### Table of mean nearest-neighbour distance, density, shear modulus and minimum optical phonon frequency, crystals that contain platinum

For 12 crystals that contain platinum, the mean nearest-neighbour distance, density, shear modulus and minimum optical phonon frequency were calculated with EAM using LAMMPS. The results are collected in the following table.

| crystal | mean nearest-neighbour distance (Å) | density (g/cm³) | shear modulus (GPa) | min. optical phonon at Γ (cm⁻¹) |
|---|---|---|---|---|
| Co5Ni2Pt3 (P3m1) | 2.519 | 13.301 | 58 | 33.66 |
| Fe2Co7Pt (P3m1) | 2.498 | 10.342 | 52 | 35.21 |
| CoNiPt2 (Cmmm) | 2.603 | 16.532 | 61 | 45.34 |
| Ni9PdPt2 (Cmmm) | 2.525 | 12.208 | 69 | 66.27 |
| FeNi2Pt (Pmmm) | 2.473 | 13.256 | 57 | 71.43 |
| Fe3Ni4Pd4Pt (Pmm2) | 2.546 | 11.173 | 55 | 75.23 |
| Fe3CoNi5Pt3 (Pmmm) | 2.509 | 12.943 | 54 | 75.70 |
| Co2NiPt (Cmmm) | 2.548 | 13.121 | 61 | 98.76 |
| FeNiPt2 (P4/mmm) | 2.602 | 16.465 | 55 | 101.49 |
| FeNi4Pd2Pt (Pmm2) | 2.512 | 11.686 | 51 | 102.10 |
| Fe7Pt (Im-3m) | 2.465 | 10.552 | 88 | 102.59 |
| FeCo2Pt (P4/mmm) | 2.557 | 12.897 | 48 | 146.03 |

FeCo2Pt shows the highest minimum optical phonon frequency, 146.03 cm⁻¹, whereas Co5Ni2Pt3 shows the lowest, 33.66 cm⁻¹. Within this set, the shear modulus shows no evident dependence on the minimum optical phonon frequency.